### Data on crystals of space group Cm: density and volume per atom

The table below gives the density and volume per atom of 9 crystals of space group Cm, calculated with PET-MAD-S 1.6 in UPET. The mean atomic mass requires no calculation, being determined by the formula.

```
crystal      mean atomic mass (u)  density (g/cm³)  volume per atom (Å³)
B4PN3                        14.5             3.27                   7.4
AlGa3In3BN8                  44.0             6.05                  12.1
NbW2Mo2                     130.5            13.35                  16.2
Y2GaIn3N6                    56.3             5.96                  15.7
ZnCdHg2S4                    88.4             6.08                  24.1
AlGaPN                       35.4             3.92                  15.0
Ge4As2IBr                    80.9             5.38                  25.0
AlIn4BAs5P                   75.2             5.18                  24.1
Hf2TiVSi8                    56.7             6.37                  14.8
```

At 25.0 Å³, the volume per atom of Ge4As2IBr is the largest in the table. The volume per atom of B4PN3, at 7.4 Å³, is the smallest. Crystals with a larger volume per atom tend to have a higher mean atomic mass as well. Compare Ge4As2IBr with NbW2Mo2: the volume per atom is 25.0 Å³ for Ge4As2IBr and 16.2 Å³ for NbW2Mo2, so larger for Ge4As2IBr, whereas the mean atomic mass of Ge4As2IBr, 80.9 u, is lower than that of NbW2Mo2, 130.5 u. Of the crystals listed, 4 contain nitrogen. Their mean volume per atom is 12.6 Å³, compared with 20.8 Å³ for the others.